### Crystals that contain silicon and their calculated formation energy and minimum optical phonon frequency

For 11 crystals that contain silicon we calculated the formation energy and minimum optical phonon frequency with PET-OMAD-S in UPET, and the table collects the results.

```
crystal      structure  formation energy (eV/atom)  min. optical phonon at Γ (cm⁻¹)
Sc2CuSiN4        P-6m2                       −0.84                           118.07
Pt6Si2Ge          Fmmm                       −0.62                            52.88
V2SiC           P4/mmm                        0.15                          −160.96
HfTiSi4           F222                       −0.61                           139.26
HfTaSi2           Cmmm                       −0.40                           −51.02
SiGe4SnN8         C2/m                       −0.22                           124.93
NbW3Si7Ge         I4mm                       −0.42                           130.70
Si4GePbN8          R3m                       −0.43                           133.69
TaNbSi2           R-3m                       −0.21                            92.22
Ca2Hf2SiCl5       Immm                       −1.59                            52.31
TiSi3C4             Cm                        0.30                           141.37
```

The formation energy spans from −1.59 eV/atom for Ca2Hf2SiCl5 up to 0.30 eV/atom for TiSi3C4. In this table there is no clear connection between the minimum optical phonon frequency and the formation energy. Group the crystals into those that contain hafnium, 3 of them, and the others. The mean formation energy is −0.87 eV/atom for the first group and −0.29 eV/atom for the second. Take HfTiSi4 and TiSi3C4, with minimum optical phonon frequency values of 139.26 cm⁻¹ and 141.37 cm⁻¹. Those are nearly the same, but the formation energy comes out as −0.61 eV/atom for HfTiSi4 and 0.30 eV/atom for TiSi3C4.

When you read these phonon frequencies, treat any negative value as an imaginary frequency. That is the sign that this form of the structure isn't stable.